Here are 11 crystals that contain indium. For each one we give the Young's modulus, density and mean nearest-neighbour distance, calculated with PET-OMAD-S in UPET.

```
crystal,Young's modulus (GPa),density (g/cm³),mean nearest-neighbour distance (Å)
Y2Sc3InN6 (Cm),286,5.7,2.27
YIn4N5 (I4/m),237,7.9,2.28
InB2SbP2 (P3m1),124,5.0,2.15
Al3InP4 (Pm),97,3.1,2.38
Al2InAs2P (P3m1),86,4.1,2.44
Ga2InAs3 (P3m1),78,5.4,2.48
Al7InSb7As (Cm),71,4.4,2.61
In2CdSnSb4 (Cm),52,5.7,2.80
GaInTeS (Pmn2_1),46,5.7,2.59
SrIn2 (P6/mmm),41,6.1,3.11
VInHg2As4 (I-4),31,7.0,2.46
```

The mean nearest-neighbour distance and the Young's modulus mostly move in opposite directions here. Where the mean nearest-neighbour distance is larger, the Young's modulus is usually lower. Compare Al7InSb7As with VInHg2As4. The mean nearest-neighbour distance is 2.61 Å for Al7InSb7As and 2.46 Å for VInHg2As4. By the tendency, you would expect the opposite of what we find: the Young's modulus of Al7InSb7As is higher, 71 GPa against 31 GPa.